We consider 17 crystals of space group P4/mmm that contain nitrogen. Their mean nearest-neighbour distance and density were computed in MACE at the MACE-MPA-0 level and are listed below. The mean atomic mass in the table was not computed. It is fixed by the chemical formula.

<table>
<tr><th>crystal</th><th>mean atomic mass (u)</th><th>mean nearest-neighbour distance (Å)</th><th>density (g/cm³)</th></tr>
<tr><td>ScAlN2</td><td>25</td><td>2.17</td><td>4.05</td></tr>
<tr><td>Cr2Ru2N</td><td>64</td><td>2.07</td><td>9.38</td></tr>
<tr><td>Co2Cu2N</td><td>52</td><td>2.03</td><td>7.97</td></tr>
<tr><td>TiNbN2</td><td>42</td><td>2.17</td><td>6.82</td></tr>
<tr><td>Al7InN8</td><td>26</td><td>1.99</td><td>4.75</td></tr>
<tr><td>Hf5WN6</td><td>97</td><td>2.22</td><td>14.03</td></tr>
<tr><td>LuY2AlN</td><td>79</td><td>2.55</td><td>6.15</td></tr>
<tr><td>GaInN2</td><td>53</td><td>2.24</td><td>7.66</td></tr>
<tr><td>CeHfN2</td><td>87</td><td>2.40</td><td>10.38</td></tr>
<tr><td>HfMoN2</td><td>76</td><td>2.23</td><td>11.31</td></tr>
<tr><td>YScN2</td><td>40</td><td>2.36</td><td>5.06</td></tr>
<tr><td>HfNbV2N4</td><td>54</td><td>2.11</td><td>8.68</td></tr>
<tr><td>LaInN2</td><td>70</td><td>2.53</td><td>7.23</td></tr>
<tr><td>HfNbN2</td><td>75</td><td>2.25</td><td>10.95</td></tr>
<tr><td>ZrCrN2</td><td>43</td><td>2.18</td><td>6.62</td></tr>
<tr><td>ZrNbN2</td><td>53</td><td>2.26</td><td>7.57</td></tr>
<tr><td>Ta2CN</td><td>97</td><td>2.22</td><td>14.70</td></tr>
</table>

The density reaches its maximum for Ta2CN and its minimum for ScAlN2. The two values are 14.70 g/cm³ and 4.05 g/cm³. On the whole, the mean atomic mass is higher where the density is higher. This is a tendency, not a law.

Compare Co2Cu2N and LuY2AlN. The density of Co2Cu2N is higher, at 7.97 g/cm³ against 6.15 g/cm³. Yet its mean atomic mass is lower: 52 u against 79 u. Density depends on two quantities: mean atomic mass and volume per atom. LuY2AlN has the heavier atoms. However, they take up more room (21.278 Å³ against 10.793 Å³). This is why LuY2AlN is less dense than Co2Cu2N. Of the crystals listed, 3 contain aluminium. Their mean density is 4.98 g/cm³. The mean for the remainder is 9.17 g/cm³.